The table lists the density of states near the Fermi level and maximum atomic spin moment of 7 point defects in crystals that contain vanadium, which we calculate with PBE+D3(BJ) in VASP.

```
crystal   crystal structure                      defect  DOS within 0.4 eV of the Fermi level (states/eV per atom)  max. spin moment of an atom (μB)
VWS4                  P-6m2                    6.25% Br                                                      0.317                             0.000
VMoS4                 P-3m1                     4.17% P                                                      0.319                             0.682
VWO4                  P-6m2   P-doped, cell of 24 atoms                                                      0.356                             0.525
HfVS4                 P-3m1  Ta-doped, cell of 24 atoms                                                      0.448                             1.098
VSbSe4                P-6m2  Mo-doped, cell of 24 atoms                                                      0.542                             0.698
VWTe2S2                P3m1                      25% Br                                                      0.542                             0.639
V2TeSeS2               P3m1                    8.33% In                                                      0.578                             1.356
```

The table places V2TeSeS2 with 8.33% In at the top in maximum atomic spin moment, with 1.356 μB, and VWS4 with 6.25% Br at the bottom, with 0.000 μB. Where the density of states near the Fermi level is higher, the maximum atomic spin moment is usually larger too. VWTe2S2 with 25% Br and Ta-doped HfVS4 run against this tendency: VWTe2S2 with 25% Br has the higher density of states near the Fermi level of the two (0.542 states/eV per atom against 0.448 states/eV per atom), yet its maximum atomic spin moment, 0.639 μB, is smaller than that of Ta-doped HfVS4, 1.098 μB. For the 3 crystals that contain tungsten, the mean maximum atomic spin moment is 0.388 μB, while the remaining crystals average 0.959 μB.